**Crystals that contain oxygen compared by refractive index at 589 nm with excitons and exciton binding energy**

Calculated with HSE06+BSE in VASP 6.6.1, the refractive index at 589 nm with excitons and exciton binding energy of 11 crystals that contain oxygen are collected in the table below. Before these calculations, all structures were relaxed using HSE06.

<table>
<tr><th>crystal</th><th>structure</th><th>refractive index at 589 nm, with excitons</th><th>binding energy of the lowest direct exciton (eV)</th></tr>
<tr><td>NbBiO4</td><td>I4_1/a</td><td>2.61</td><td>0.3</td></tr>
<tr><td>LiNb2AgO6</td><td>R3</td><td>2.36</td><td>0.5</td></tr>
<tr><td>MgTi2O5</td><td>Cmcm</td><td>2.30</td><td>0.6</td></tr>
<tr><td>HfO2</td><td>Pca2_1</td><td>2.25</td><td>0.6</td></tr>
<tr><td>BaSrZr2O6</td><td>Imm2</td><td>2.21</td><td>0.5</td></tr>
<tr><td>YTaO4</td><td>P2/c</td><td>2.18</td><td>1.1</td></tr>
<tr><td>Sr2ZrHfO6</td><td>I4/m</td><td>2.16</td><td>0.6</td></tr>
<tr><td>TaNbO5</td><td>Cm</td><td>2.14</td><td>0.7</td></tr>
<tr><td>Mg2HfTiO6</td><td>R3</td><td>2.12</td><td>1.2</td></tr>
<tr><td>MgHfO3</td><td>R-3</td><td>2.03</td><td>1.0</td></tr>
<tr><td>ZnO2</td><td>Pa-3</td><td>1.90</td><td>1.1</td></tr>
</table>

Crystals with a higher refractive index at 589 nm with excitons mostly have a smaller exciton binding energy, though not in every case. One exception: MgTi2O5 has the higher refractive index at 589 nm with excitons (2.30 against 2.21 for BaSrZr2O6), yet its exciton binding energy (0.6 eV) is larger than that of BaSrZr2O6 (0.5 eV). Likewise, YTaO4 shows a higher refractive index at 589 nm with excitons than TaNbO5 (2.18 vs. 2.14), while its exciton binding energy is larger (1.1 eV vs. 0.7 eV).